Each row is one of 9 copper-doped crystals that contain boron. The columns give the substitution energy and density of states near the Fermi level. These are calculated values, obtained with PBEsol in VASP 6.6.1.

| crystal | crystal structure | defect | substitution energy (eV) | DOS within 0.4 eV of the Fermi level (states/eV per atom) |
|---|---|---|---|---|
| MnFe2NiB2 | Fmm2 | Cu-doped, cell of 36 atoms | 0.97 | 0.8 |
| MgScB4 | Pmmm | Cu-doped, cell of 24 atoms | 1.29 | 0.2 |
| CoNiB2 | C2/m | Cu-doped, cell of 24 atoms | 1.24 | 0.4 |
| Fe2CoNi3B6 | Amm2 | Cu-doped, cell of 24 atoms | 1.30 | 0.5 |
| Co3NiB2 | Cmmm | Cu-doped, cell of 36 atoms | 0.51 | 1.0 |
| NiB | Cmcm | Cu-doped, cell of 24 atoms | 1.37 | 0.3 |
| FeCoB | Fmmm | Cu-doped, cell of 36 atoms | 0.94 | 0.9 |
| RuReB4 | P-6m2 | Cu-doped, cell of 24 atoms | 2.31 | 0.2 |
| Fe2B | I4/mcm | Cu-doped, cell of 24 atoms | 1.07 | 0.9 |

Cu-doped RuReB4 has the highest substitution energy in the table, 2.31 eV. Cu-doped Co3NiB2 has the lowest substitution energy, 0.51 eV. Crystals with a higher density of states near the Fermi level mostly have a lower substitution energy. There are exceptions. Cu-doped NiB is an exception. Its density of states near the Fermi level is higher than that of Cu-doped MgScB4 (0.3 states/eV per atom against 0.2 states/eV per atom). Yet its substitution energy is higher: 1.37 eV against 1.29 eV. All defects carry no charge. Atoms are exchanged with the pure elements when computing the energies.